For 15 crystals of space group I4/mcm, the mean nearest-neighbour distance and density were calculated with CHGNet 0.3.0. The calculations were performed with the chgnet package, and the results are collected in the table. Mean atomic masses were obtained from the chemical formulas rather than from the calculations.

| crystal | mean atomic mass (u) | mean nearest-neighbour distance (Å) | density (g/cm³) |
|---|---|---|---|
| CaTiO3 | 27 | 2.06 | 3.92 |
| CaCuF4 | 30 | 2.00 | 3.78 |
| SrMnF4 | 36 | 2.16 | 3.95 |
| CaPdF4 | 37 | 2.08 | 4.37 |
| AlTlH4 | 39 | 1.90 | 5.57 |
| EuTiO3 | 50 | 2.10 | 6.81 |
| MnGe2 | 67 | 2.54 | 7.64 |
| RuPbO3 | 71 | 2.13 | 9.37 |
| Zr2Ni | 80 | 2.74 | 7.16 |
| Zr2Ga | 84 | 2.85 | 6.76 |
| Nb5Ge3 | 85 | 2.65 | 8.30 |
| MnSn2 | 97 | 2.79 | 8.16 |
| FeSn2 | 98 | 2.76 | 8.38 |
| CrSb2 | 99 | 2.79 | 8.19 |
| La3In4Ge | 119 | 3.04 | 6.85 |

With 9.37 g/cm³, RuPbO3 has the highest density of all crystals in the table, whereas the density of CaCuF4 is lowest, at 3.78 g/cm³. The mean atomic masses and densities in the table are broadly correlated: crystals with a higher mean atomic mass mostly show a higher density.

This trend is not followed by La3In4Ge and RuPbO3. For La3In4Ge, the mean atomic mass is 119 u and the density is 6.85 g/cm³, while for RuPbO3 they are 71 u and 9.37 g/cm³. Thus the mean atomic mass of La3In4Ge is higher, but its density is lower. The lower density of La3In4Ge compared with RuPbO3, despite its heavier atoms, is explained by its larger volume per atom, 28.73 Å³ against 12.63 Å³.